The values in the table below are the net spin moment per atom, Fermi velocity and degree of spin polarisation near the Fermi level of 11 crystals of the Cu3Au type, calculated with PBE using GPAW 26.7.0. I should add that the structures used here had already been relaxed with PBEsol.

| crystal | net moment per atom (μB) | mean Fermi velocity (×10⁵ m/s) | degree of spin polarisation (%) |
|---|---|---|---|
| Fe3Pt | 2.0 | 3.17 | 37.68 |
| FeCo3 | 1.8 | 3.16 | 49.01 |
| FeNi3 | 1.2 | 3.01 | 57.74 |
| MnPt3 | 1.0 | 4.02 | 28.82 |
| Co3Ir | 1.0 | 2.96 | 8.01 |
| AlCo3 | 1.0 | 1.61 | 78.75 |
| CoPd3 | 0.8 | 2.54 | 64.77 |
| Mn3Pt | 0.4 | 3.64 | 15.41 |
| CoCu3 | 0.3 | 2.31 | 69.48 |
| GaNi3 | 0.2 | 2.42 | 39.86 |
| AlNi3 | 0.2 | 2.41 | 38.54 |

The degree of spin polarisation near the Fermi level and the Fermi velocity broadly run against each other here, so that a higher degree of spin polarisation near the Fermi level usually comes with a lower Fermi velocity. Fe3Pt and Co3Ir go against the trend. With a degree of spin polarisation near the Fermi level of 37.68 %, Fe3Pt lies above Co3Ir at 8.01 %, while its Fermi velocity is higher, at 3.17 ×10⁵ m/s against 2.96 ×10⁵ m/s. The highest Fermi velocity belongs to MnPt3 and the lowest Fermi velocity belongs to AlCo3, with values of 4.02 ×10⁵ m/s and 1.61 ×10⁵ m/s. Among the crystals that contain platinum, of which there are 3, the mean Fermi velocity comes to 3.61 ×10⁵ m/s. The other crystals have a mean of 2.55 ×10⁵ m/s.